The longitudinal speed of sound, estimated Vickers hardness, elastic constant C12 and maximum zone-centre phonon frequency without LO shift in the following table were computed in SevenNet with SevenNet-l3i5, for 17 crystals that contain arsenic.

```
crystal,longitudinal speed of sound (km/s),estimated Vickers hardness (GPa),C12 (GPa),"max. phonon at Γ, no LO shift (cm⁻¹)"
In2SbAs (P-4m2),3.421,2,25.15,189
In2SbAs (P3m1),3.423,2,33.17,197
Al2SbAs (P-4m2),4.818,3,35.65,330
AlGa2In2As5 (R3m),4.303,4,36.09,318
InAs (wurtzite),3.838,3,36.40,202
Al4AsP3 (P-4m2),7.103,6,36.80,425
Al3Ga3SbAs5 (P3m1),4.677,4,38.53,354
Al2In4As3P3 (P3m1),4.739,5,39.06,392
Al5SbAs3P (R3m),5.374,4,40.74,389
Ga6As5P (P3m1),4.591,5,42.39,332
Ga5SbAs3P (R3m),4.452,4,42.61,320
Ga3AsP2 (P3m1),5.098,5,45.26,341
AlGa4AsP4 (R3m),5.564,6,48.33,407
AlAs (zinc blende),5.435,5,50.44,318
Al3AsP2 (P3m1),6.853,6,57.42,414
B5As4P (R3m),6.749,10,89.66,624
BAs (zinc blende),6.324,9,94.67,534
```

There is a general tendency for the elastic constant C12 and the estimated Vickers hardness to rise together, though not in every case. This does not hold for Ga5SbAs3P and Al4AsP3. Although Ga5SbAs3P has a higher elastic constant C12, 42.61 GPa against 36.80 GPa, its estimated Vickers hardness of 4 GPa is lower than the 6 GPa of Al4AsP3. If you separate the 5 crystals that contain indium from the others, the mean elastic constant C12 comes to 33.97 GPa for them and 51.88 GPa for the rest.